Here we have 12 point defects in crystals that contain tin. Their defect formation energy, outward shift of the neighbours and maximum shift of a host atom were computed with rev-vdW-DF2, using VASP 6.6.1.

| crystal | crystal structure | defect | defect formation energy (eV) | mean outward shift of neighbours (Å) | max. shift of a host atom (Å) |
|---|---|---|---|---|---|
| CdSn5O6 | P4mm | O vacancy (site 1 of 3), cell of 23 atoms | 3.872 | 0.047 | 0.17 |
| Mo2Sn2Se7S | P3m1 | Se vacancy (site 2 of 7), cell of 35 atoms | 2.565 | 0.303 | 1.64 |
| SnS2 | CdI2 type | Sn vacancy, cell of 26 atoms | 5.852 | -0.067 | 0.07 |
| SnBiSbSe4 | R3m | Sn vacancy, cell of 27 atoms | 2.049 | -0.099 | 0.15 |
| MgSn3O4 | Pmm2 | Mg-on-Sn antisite (site 2 of 2), cell of 32 atoms | -1.980 | 0.015 | 0.26 |
| PtSnSe4 | P-3m1 | Pt-on-Se antisite (next to 3 Sn), cell of 24 atoms | 0.891 | -0.191 | 0.28 |
| SnO | P4/nmm | O vacancy, cell of 31 atoms | 4.100 | -0.044 | 0.05 |
| Sn2TeS3 | P3m1 | Te-on-Sn antisite (next to 3 S and 3 Te), cell of 24 atoms | 0.923 | 0.062 | 0.07 |
| Sn4SeS7 | Cm | S vacancy (site 3 of 7), cell of 23 atoms | 1.628 | 0.014 | 0.68 |
| GeSnSeS | Pm | Se-on-S antisite (next to 3 Sn), cell of 32 atoms | 0.282 | 0.084 | 0.09 |
| SnSb2Te4 | R-3m | Te-on-Sn antisite, cell of 28 atoms | 1.410 | 0.048 | 0.12 |
| GeSnSe2 | Pmc2_1 | Sn vacancy, cell of 31 atoms | 1.995 | 0.063 | 0.27 |

Of all entries, the Se vacancy in Mo2Sn2Se7S has the largest outward shift of the neighbours, at 0.303 Å, and the Pt-on-Se antisite in PtSnSe4 the smallest, at -0.191 Å. There is no obvious pattern linking the defect formation energy to the outward shift of the neighbours in these results.